Maximum gap near the Fermi level and maximum atomic spin moment were calculated for 12 point defects in crystals that contain hafnium with LDA in SIESTA 5.4.2 and are collected below. Relaxation was done separately, with PBE.

| crystal | crystal structure | defect | max. gap near the Fermi level (eV) | max. spin moment of an atom (μB) |
|---|---|---|---|---|
| ZrHfSi2O8 | I-4m2 | B-doped, cell of 48 atoms | 4.154 | 0.192 |
| HfGeO4 | I4_1/a | Al-doped, cell of 24 atoms | 3.873 | 0.120 |
| ZrHf3O8 | Pmm2 | Hf vacancy (site 1 of 2), cell of 23 atoms | 3.500 | 0.698 |
| Zr3HfO8 | P-4m2 | Zr vacancy (site 1 of 2), cell of 47 atoms | 3.385 | 0.611 |
| ZrHfGe2O8 | I-4 | Ge vacancy (site 1 of 2), cell of 23 atoms | 3.238 | 0.656 |
| HfO2 | P2_1/c | Bi-doped, cell of 24 atoms | 3.162 | 0.163 |
| ZrHfO4 | P-4m2 | Hf vacancy, cell of 23 atoms | 3.054 | 0.663 |
| SrHfO3 | cubic perovskite | O interstitial, cell of 41 atoms | 2.792 | 0.981 |
| HfSiO4 | F-43m | Ag-doped, cell of 24 atoms | 2.788 | 0.203 |
| KLiHfN2 | P-4m2 | Li vacancy, cell of 29 atoms | 1.612 | 0.093 |
| HfNCl | – | V-doped, sheet, cell of 24 atoms | 1.571 | 0.908 |
| HfSi2N4 | Cc | C-doped, cell of 28 atoms | 1.013 | 0.518 |

In this set, maximum atomic spin moment does not follow maximum gap near the Fermi level in any clear way. The O interstitial in SrHfO3 and Ag-doped HfSiO4: nearly equal maximum gap near the Fermi level (2.792 eV, 2.788 eV), clearly different maximum atomic spin moment (0.981 μB, 0.203 μB).